## Band gaps across a set of crystals of space group C2/m

VASP was used with mBJ to calculate band gaps. The calculations cover 6 crystals of space group C2/m. The table below gives the results. The structures used here come from a prior relaxation with HSE06. The mean atomic mass is fixed by the composition. The calculations play no part in it.

| crystal | band gap (eV) | mean atomic mass (u) |
|---|---|---|
| Mg2GeSnO6 | 4.445 | 33.6 |
| La2GaAg3O6 | 2.668 | 63.9 |
| LaGa2Ag3O6 | 1.865 | 58.2 |
| TaCd2N3 | 2.086 | 74.6 |
| Ba2LaTaO6 | 4.871 | 69.1 |
| Ba2LaNbO6 | 4.079 | 60.2 |

For Ba2LaTaO6, the band gap is 4.871 eV. No other crystal in the table reaches this value. At the other end, LaGa2Ag3O6 has the smallest band gap, 1.865 eV. The band gap does not follow the mean atomic mass in any clear way here.